### Calculated band gaps of crystals of space group Pm

For 12 crystals of space group Pm, the table gives the band gaps. The calculations used PBEsol as implemented in GPAW. We took the structures from earlier relaxations with rev-vdW-DF2. The mean atomic mass is not a calculated result. It follows from the formula.

```json
[
  {"crystal": "MoTeS", "mean atomic mass (u)": 85, "band gap (eV)": 0.36},
  {"crystal": "ReTeS", "mean atomic mass (u)": 115, "band gap (eV)": 0.00},
  {"crystal": "Ti2W2Te6SeS", "mean atomic mass (u)": 112, "band gap (eV)": 0.00},
  {"crystal": "Ge3PbSe3S", "mean atomic mass (u)": 87, "band gap (eV)": 0.58},
  {"crystal": "WMoTe3S", "mean atomic mass (u)": 116, "band gap (eV)": 0.50},
  {"crystal": "MoSn3Te2Se6", "mean atomic mass (u)": 98, "band gap (eV)": 0.00},
  {"crystal": "MnGe3Se3S", "mean atomic mass (u)": 68, "band gap (eV)": 0.00},
  {"crystal": "W2Mo2Te6SeS", "mean atomic mass (u)": 120, "band gap (eV)": 0.60},
  {"crystal": "W3MoTe2Se6", "mean atomic mass (u)": 115, "band gap (eV)": 0.83},
  {"crystal": "Ge2BiSb3Te8", "mean atomic mass (u)": 124, "band gap (eV)": 0.26},
  {"crystal": "Ge8Se7S", "mean atomic mass (u)": 73, "band gap (eV)": 0.62},
  {"crystal": "WMoO6", "mean atomic mass (u)": 47, "band gap (eV)": 1.17}
]
```

The mean band gap is 0.62 eV over the 5 crystals that contain tungsten and 0.26 eV over the remaining ones. No clear relation between the band gap and the mean atomic mass is apparent in these data.